## Results for crystals of space group P-6m2 that contain carbon: volume per atom, shear modulus and Poisson's ratio

The table below lists the volume per atom, shear modulus and Poisson's ratio of 9 crystals of space group P-6m2 that contain carbon, which I calculated with PET-OMat-S in UPET 0.3.1.

| crystal | volume per atom (Å³) | shear modulus (GPa) | Poisson's ratio |
|---|---|---|---|
| Ta2CrCN2 | 10.29 | 168.4 | 0.2474 |
| SiC | 11.12 | 188.2 | 0.1142 |
| Zr5C2N3 | 12.89 | 61.8 | 0.3598 |
| Cd3Ge3B2C2 | 15.95 | 21.2 | 0.3829 |
| Ta2WCN2 | 10.93 | 192.5 | 0.2578 |
| Nb3CN2 | 11.33 | 184.6 | 0.2419 |
| TaW2Mo2C5 | 10.69 | 222.8 | 0.2331 |
| Ti6CrGeC4 | 12.23 | 104.4 | 0.2702 |
| Ta2MoCN2 | 10.85 | 186.6 | 0.2611 |

Cd3Ge3B2C2 has the highest Poisson's ratio in the table, at 0.3829, while the lowest Poisson's ratio, 0.1142, belongs to SiC. The shear modulus and the Poisson's ratio mostly move in opposite directions in this table: a higher shear modulus usually goes with a lower Poisson's ratio.

The tendency does not hold for Ta2WCN2 and Nb3CN2. The shear modulus of Ta2WCN2 is higher (192.5 GPa, against 184.6 GPa for Nb3CN2). Its Poisson's ratio is higher (0.2578, against 0.2419). Likewise, Ta2MoCN2 does not follow the trend when compared with Ta2CrCN2. With a shear modulus of 186.6 GPa, Ta2MoCN2 exceeds the 168.4 GPa of Ta2CrCN2, while its Poisson's ratio (0.2611) is higher than the 0.2474 found for Ta2CrCN2. SiC and Nb3CN2 have nearly the same shear modulus (188.2 GPa and 184.6 GPa), but clearly different Poisson's ratios (0.1142 and 0.2419). Whether all of these crystals can be prepared is not something these calculations show. Several exist only as hypothetical structures.